# Volume per atom and elastic constant C12 for a set of crystals of two elements

The volume per atom and elastic constant C12 given here for 14 crystals of two elements are calculated values (MACE-MPA-0, MACE 0.3.16). Unlike the other columns, the mean atomic mass was derived from the formula.

| crystal | volume per atom (Å³) | mean atomic mass (u) | C12 (GPa) |
|---|---|---|---|
| Nb3Au4 (I4/mmm) | 17.9 | 152 | 189.4 |
| CrB2 (P6_3/mmc) | 7.8 | 25 | 171.6 |
| TaO (Pm-3m) | 12.8 | 98 | 159.3 |
| Al2O3 (R-3c) | 8.7 | 20 | 154.6 |
| FePd (NiAs type) | 14.1 | 81 | 142.6 |
| SnO2 (rutile) | 12.5 | 50 | 139.3 |
| AlFe (CsCl type) | 11.7 | 41 | 109.3 |
| TiAg (CsCl type) | 17.8 | 78 | 98.2 |
| Al4Cu (R-3m) | 15.4 | 34 | 67.5 |
| YAu (CsCl type) | 23.5 | 143 | 60.8 |
| Ga4Fe (Im-3m) | 16.7 | 67 | 55.0 |
| MgSc (CsCl type) | 23.2 | 35 | 40.7 |
| CuS (P4_2/mmc) | 18.0 | 48 | 29.7 |
| Bi5Sb3 (R3m) | 35.4 | 176 | 23.2 |

The highest elastic constant C12 in the table is found for Nb3Au4, with 189.4 GPa. The lowest elastic constant C12 is that of Bi5Sb3, with 23.2 GPa. The elastic constant C12 tends to decrease as the volume per atom increases: crystals whose volume per atom is larger mostly have a lower elastic constant C12. Although the volume per atom of Nb3Au4 (17.9 Å³) is larger than that of AlFe (11.7 Å³), the elastic constant C12 of Nb3Au4 (189.4 GPa) is higher than that of AlFe (109.3 GPa). A mean elastic constant C12 of 151.1 GPa is found for the 3 crystals that contain oxygen, and one of 89.8 GPa for the rest. A similar volume per atom does not imply a similar elastic constant C12, as seen for Nb3Au4 (17.9 Å³, 189.4 GPa) and CuS (18.0 Å³, 29.7 GPa).